Minimum optical phonon frequency and elastic constant C12 of crystals that contain tellurium

The following table gathers 9 crystals that contain tellurium, together with their minimum optical phonon frequency and elastic constant C12 as calculated at the PET-MAD-S 1.6 level in UPET.

| crystal | min. optical phonon at Γ (cm⁻¹) | C12 (GPa) |
|---|---|---|
| Mg5TeS4 (R3m) | 39.6 | 37.97 |
| HgSnTeS (P4/mmm) | -151.1 | 37.82 |
| BaCd2TeC (P3m1) | 65.2 | 32.44 |
| ZnCdTe2 (P3m1) | 32.4 | 31.21 |
| Zn3Hg3Te4Se2 (P3m1) | 17.4 | 30.32 |
| MgPb3Te2Se2 (R3m) | 34.3 | 30.04 |
| CdPbTeS (P3m1) | 12.9 | 26.80 |
| Ge2SnTe2Se (P-3m1) | -91.9 | 21.39 |
| LiIn3Sb2Te2 (P-4m2) | 37.9 | 14.07 |

As for the elastic constant C12, the two ends of the range are marked by Mg5TeS4 with 37.97 GPa and by LiIn3Sb2Te2 with 14.07 GPa. The elastic constant C12 and the minimum optical phonon frequency do not appear to be related in any clear way for these crystals. Mg5TeS4 and HgSnTeS have nearly equal elastic constants C12, 37.97 GPa and 37.82 GPa, yet quite different minimum optical phonon frequencies, 39.6 cm⁻¹ and -151.1 cm⁻¹. The phonon table follows the common convention of printing imaginary frequencies as negative numbers. A structure with one or more of them is not stable in the form that was calculated.